## Maximum zone-centre phonon frequency without LO shift and lattice parameter a, crystals of space group F-43m that contain oxygen

Table lists 14 crystals of space group F-43m that contain oxygen with maximum zone-centre phonon frequency without LO shift and lattice parameter a, calculated with r2SCAN in the unnamed code.

```
crystal,"max. phonon at Γ, no LO shift (cm⁻¹)",a (Å)
SiPb6O8,828.44,10.645
SiSn6O8,832.10,10.358
Cu6SiO8,869.63,9.500
CaSO4,1125.66,8.482
CsLiWO4,992.74,8.441
CsLiMoO4,961.84,8.415
BaSrHfPbO6,787.01,8.398
CsLiCrO4,956.56,8.115
SnSiO4,1107.92,8.108
BaLiBiTeO6,736.11,7.974
BaLiLuTeO6,765.29,7.867
BaLiScTeO6,767.99,7.839
K2GaBO4,1042.02,7.547
BeSO4,1206.61,7.074
```

The table gives no clear link between lattice parameter a and maximum zone-centre phonon frequency without LO shift. Mean maximum zone-centre phonon frequency without LO shift: 764.10 cm⁻¹ for the 4 crystals that contain barium, 992.35 cm⁻¹ for the others. Pair CsLiCrO4/BaLiBiTeO6. Lattice parameter a: 8.115 Å/7.974 Å, nearly equal. Maximum zone-centre phonon frequency without LO shift: 956.56 cm⁻¹/736.11 cm⁻¹, clearly apart.